Calculated density, mean nearest-neighbour distance and band gap of crystals of three elements

The following values of density, mean nearest-neighbour distance and band gap were obtained from MS2 calculations in GPAW for 9 crystals of three elements. The mean atomic mass follows from the chemical formula alone and is not a result of the calculations.

\begin{tabular}{lrrrrr}
\hline
crystal & structure & mean atomic mass (u) & density (g/cm³) & mean nearest-neighbour distance (Å) & band gap (eV) \\
\hline
ScGaN2 & P3m1 & 35.67 & 4.52 & 2.01 & 2.10 \\
LuAgO2 & R-3m & 78.71 & 8.45 & 2.10 & 2.12 \\
Li3Cl2F & I4/mmm & 18.45 & 2.09 & 2.12 & 6.76 \\
HfTeF2 & P4/mmm & 86.02 & 6.09 & 2.24 & 0.25 \\
NaBeP & P6\_3/mmc & 20.99 & 2.06 & 2.43 & 1.89 \\
Ag3Cl2F & I4/mmm & 68.92 & 5.95 & 2.45 & 0.82 \\
GaInSb2 & P3m1 & 107.02 & 5.65 & 2.69 & 0.00 \\
LuAuGe & P6\_3mc & 148.19 & 12.71 & 2.70 & 0.00 \\
In2Ag2Au & Aea2 & 128.47 & 10.41 & 2.74 & 0.00 \\
\hline
\end{tabular}

Of all crystals listed, In2Ag2Au has the largest mean nearest-neighbour distance (2.74 Å), while ScGaN2 has the smallest (2.01 Å). The table shows a tendency for the mean nearest-neighbour distance to be smaller in crystals whose band gap is larger. The tendency does not hold for every pair. For Li3Cl2F, the band gap is larger than for ScGaN2 (6.76 eV and 2.10 eV), but the mean nearest-neighbour distance is larger (2.12 Å and 2.01 Å).